For 6 crystals that contain magnesium we compute the electronic permittivity, birefringence and volume per atom with LDA+U in the unnamed code. The table gives the values.

| crystal | structure | electronic relative permittivity | birefringence, extraordinary less ordinary index | volume per atom (Å³) |
|---|---|---|---|---|
| MgTiO3 | cubic perovskite | 5.79 | 0.000 | 10.81 |
| SrMgTi2O6 | Fm-3m | 5.75 | 0.000 | 11.19 |
| La2MgTiO6 | R-3 | 5.18 | −0.068 | 11.66 |
| La2MgHfO6 | R-3 | 4.81 | −0.106 | 12.50 |
| La2MgGeO6 | R-3 | 4.76 | −0.043 | 11.27 |
| La2MgSiO6 | R-3 | 4.73 | −0.019 | 10.62 |

Sorting by volume per atom, we find that the birefringence mostly falls as the volume per atom rises. A comparison of SrMgTi2O6 and La2MgSiO6 runs against this tendency. SrMgTi2O6 has the larger volume per atom of the two (11.19 Å³ against 10.62 Å³), while its birefringence (0.000) is higher than that of La2MgSiO6 (-0.019). Among the crystals, La2MgHfO6 reaches the largest volume per atom with 12.50 Å³, while La2MgSiO6 shows the smallest volume per atom with 10.62 Å³.